## Crystals that contain antimony: Young's modulus, bulk modulus and volume per atom

The table below lists the Young's modulus, bulk modulus and volume per atom of 13 crystals that contain antimony, all of which were calculated with PET-MAD-S 1.6 in UPET 0.3.1.

```json
[
  {"crystal": "IrSbS", "structure": "Pmn2_1", "Young's modulus (GPa)": 196.1, "bulk modulus (GPa)": 127.3, "volume per atom (Å³)": 19.50},
  {"crystal": "Al6SbAs3P2", "structure": "Cm", "Young's modulus (GPa)": 99.1, "bulk modulus (GPa)": 67.9, "volume per atom (Å³)": 23.14},
  {"crystal": "BaPd2SbP", "structure": "P4mm", "Young's modulus (GPa)": 62.7, "bulk modulus (GPa)": 54.9, "volume per atom (Å³)": 23.46},
  {"crystal": "Ga3SbAs2", "structure": "Imm2", "Young's modulus (GPa)": 91.1, "bulk modulus (GPa)": 57.9, "volume per atom (Å³)": 24.71},
  {"crystal": "Al5InSbAs5", "structure": "Pm", "Young's modulus (GPa)": 86.9, "bulk modulus (GPa)": 61.5, "volume per atom (Å³)": 24.82},
  {"crystal": "AlIn2Sb2N", "structure": "I-4m2", "Young's modulus (GPa)": 66.7, "bulk modulus (GPa)": 64.6, "volume per atom (Å³)": 25.54},
  {"crystal": "Al3In3Sb2AsP3", "structure": "Aem2", "Young's modulus (GPa)": 80.6, "bulk modulus (GPa)": 59.2, "volume per atom (Å³)": 25.89},
  {"crystal": "SrLi2CdSb2", "structure": "Pmc2_1", "Young's modulus (GPa)": 44.3, "bulk modulus (GPa)": 26.6, "volume per atom (Å³)": 26.44},
  {"crystal": "AlGaIn2Sb2As2", "structure": "P-4m2", "Young's modulus (GPa)": 70.0, "bulk modulus (GPa)": 52.7, "volume per atom (Å³)": 28.64},
  {"crystal": "AlGa5InSb7", "structure": "R3m", "Young's modulus (GPa)": 67.0, "bulk modulus (GPa)": 47.3, "volume per atom (Å³)": 29.84},
  {"crystal": "AlIn4Sb3As2", "structure": "Cm", "Young's modulus (GPa)": 60.1, "bulk modulus (GPa)": 49.1, "volume per atom (Å³)": 31.04},
  {"crystal": "ZnCdSn2Sb4", "structure": "I-4", "Young's modulus (GPa)": 53.3, "bulk modulus (GPa)": 42.4, "volume per atom (Å³)": 33.13},
  {"crystal": "Na2CuSbI6", "structure": "P4/m", "Young's modulus (GPa)": 18.5, "bulk modulus (GPa)": 24.2, "volume per atom (Å³)": 36.57}
]
```

In most cases, the crystals with a higher bulk modulus are also the ones whose Young's modulus is higher, so the two properties tend to rise together. AlIn2Sb2N does not follow this trend, however: its bulk modulus is higher than that of Ga3SbAs2 (64.6 GPa against 57.9 GPa), yet its Young's modulus, 66.7 GPa, is lower than the 91.1 GPa of Ga3SbAs2. Of all the crystals in the table, IrSbS has the highest Young's modulus at 196.1 GPa, while Na2CuSbI6 has the lowest Young's modulus at 18.5 GPa.